# Computed longitudinal speed of sound, transverse speed of sound and Poisson's ratio of crystals that contain zirconium

The table that follows gives calculated values of longitudinal speed of sound, transverse speed of sound and Poisson's ratio for 11 crystals that contain zirconium. All calculations were run in MACE with MACE-MPA-0.

```
crystal,structure,longitudinal speed of sound (km/s),transverse speed of sound (km/s),Poisson's ratio
Zr5Hf3N8,P-6m2,6.801,3.9,0.2490
ZrTi3Si2Ge2,Pm,6.849,3.9,0.2623
Zr2HfMoC2N2,Pm,6.686,3.6,0.3004
ZrTaSi2,Pm,6.085,3.5,0.2546
ZrHf3Si4,Pc,5.765,3.4,0.2291
ZrHfMoN3,I4mm,6.648,3.3,0.3336
ZrZnSi,P-62m,5.645,3.1,0.2850
BaLa2ZrO6,P2_1/c,4.920,2.6,0.3037
Zr5Bi3As,P6_3/mcm,4.511,2.6,0.2577
ScZrAg5Hg,Amm2,3.539,1.8,0.3323
Zr2TaAlW4,P4/mmm,4.253,1.8,0.3950
```

Within this set, ZrTi3Si2Ge2 shows the highest longitudinal speed of sound and ScZrAg5Hg the lowest. A higher transverse speed of sound generally goes along with a higher longitudinal speed of sound in this table.

Counter to this trend, the transverse speed of sound of ZrTaSi2 (3.5 km/s) is higher than that of ZrHfMoN3 (3.3 km/s), and yet the longitudinal speed of sound of ZrTaSi2 (6.085 km/s) is lower than that of ZrHfMoN3 (6.648 km/s). Splitting the table, one finds a mean longitudinal speed of sound of 6.712 km/s among the 3 crystals that contain nitrogen and of 5.196 km/s among the others.